Surface energy and mean nearest-neighbour distance for films that contain rhodium

For 14 films that contain rhodium, UPET calculations at the PET-OMat-S level give the surface energy and mean nearest-neighbour distance shown below.

| crystal | crystal structure | film | surface energy (J/m²) | mean nearest-neighbour distance (Å) |
|---|---|---|---|---|
| RhB(10-10) | NiAs type | 11.6 Å | 2.2 | 2.07 |
| Al4CoRh(11-20) | R-3m | 4.1 Å | 1.4 | 2.35 |
| PdRh(10-11) | R-3m | 7.0 Å | 1.8 | 2.66 |
| RhPb(10-10) | P6/mmm | 11.4 Å | 0.9 | 2.78 |
| LaRh2As2(100) | P4/nmm | 4.3 Å | 0.9 | 2.55 |
| MnRhS4(010) | P2_1/c | 11.0 Å | 0.8 | 2.23 |
| Al2NiRh(110) | P4/mmm | 4.2 Å | 1.7 | 2.50 |
| Pt2Rh(0001) | CdI2 type | 13.6 Å | 1.3 | 2.73 |
| RhIr3(010) | C2/m | 5.4 Å | 2.8 | 2.56 |
| RhGe(100) | Pnma | 5.7 Å | 1.8 | 2.46 |
| Rh3Te2(100) | Cmcm | 7.4 Å | 0.8 | 2.59 |
| Co2Rh(11-20) | CdI2 type | 6.5 Å | 2.3 | 2.43 |
| RhRu2(001) | Cmcm | 10.7 Å | 2.5 | 2.60 |
| MnRh2Sn(110) | Heusler | 4.4 Å | 1.4 | 2.63 |

With almost equal mean nearest-neighbour distances, 2.59 Å and 2.60 Å, Rh3Te2(100) and RhRu2(001) still differ clearly in surface energy: 0.8 J/m² against 2.5 J/m². Mean nearest-neighbour distance and surface energy are not clearly related in these data.